The table lists the formation energy, volume per atom, density and density of states near the Fermi level of 6 crystals that contain silicon, calculated with PBEsol in CP2K 2026.2.

```
crystal	structure	formation energy (eV/atom)	volume per atom (Å³)	density (g/cm³)	DOS within 0.2 eV of the Fermi level (states/eV per atom)
LaCo2SiGe	I4mm	-0.6223	16.32	7.28	0.761
CoNi3Si4	R3	-0.5271	10.96	6.58	0.273
TiNbSi2Ge2	F222	-0.5018	15.23	6.22	0.287
CoPdSi4	P4/mmm	-0.4016	14.11	5.45	0.212
BaSrSi4	P-3m1	-0.4126	23.65	3.95	0.305
Ca6SiGeN2	Fm-3m	-0.7583	21.85	2.81	0.797
```

The table shows a tendency for the formation energy to decrease as the density of states near the Fermi level increases. Counter to this tendency, the formation energy of BaSrSi4 (-0.4126 eV/atom) is higher than that of CoNi3Si4 (-0.5271 eV/atom), even though the density of states near the Fermi level of BaSrSi4 is higher (0.305 states/eV per atom vs 0.273 states/eV per atom). Calculations of this kind do not show whether all of these crystals can be made, and some of them exist only on paper.